Calculated values of maximum atomic spin moment and gap between filled and empty levels are given below for 10 point defects in crystals that contain aluminium. All were obtained with TASK in VASP. All calculations were performed on structures relaxed with r2SCAN.

\begin{tabular}{lrrrr}
\hline
crystal & crystal structure & defect & max. spin moment of an atom (μB) & gap between filled and empty levels (eV) \\
\hline
AlN & zinc blende & Co-doped, cell of 54 atoms & 2.9 & 0.0 \\
Al2Ga4InN7 & R3m & N vacancy (site 3 of 7), cell of 41 atoms & 0.1 & 0.0 \\
Al4Ga2Sb5As & P3m1 & Al vacancy (site 2 of 4), cell of 35 atoms & 0.1 & 0.0 \\
Sr3AlO4F & I4/mcm & La-doped, cell of 36 atoms & 0.5 & 0.0 \\
MgZnAl2Ga2O8 & Imm2 & Mg-on-Ga antisite, cell of 28 atoms & 0.1 & 0.0 \\
Al2O3 & C2/m & Pb-doped, cell of 40 atoms & 0.2 & 0.6 \\
NbAlO4 & C2/m & Hf-doped, cell of 36 atoms & 0.6 & 0.8 \\
AlBiO3 & R3c & Ti-doped, cell of 40 atoms & 0.9 & 0.9 \\
Li3AlGa2O6 & C2/m & Ni-doped, cell of 48 atoms & 1.0 & 1.0 \\
MgAl2O4 & Cmcm & Fe-doped, cell of 42 atoms & 3.7 & 1.2 \\
\hline
\end{tabular}

A general tendency is seen: as the gap between filled and empty levels becomes larger, the maximum atomic spin moment mostly becomes larger too. The tendency does not hold for Pb-doped Al2O3 compared with Co-doped AlN. With gap between filled and empty levels values of 0.6 eV and 0.0 eV, their maximum atomic spin moments are 0.2 μB and 2.9 μB, so the maximum atomic spin moment of Pb-doped Al2O3 is smaller. Among the 7 crystals that contain oxygen, the gap between filled and empty levels averages 0.6 eV, against 0.0 eV among the others.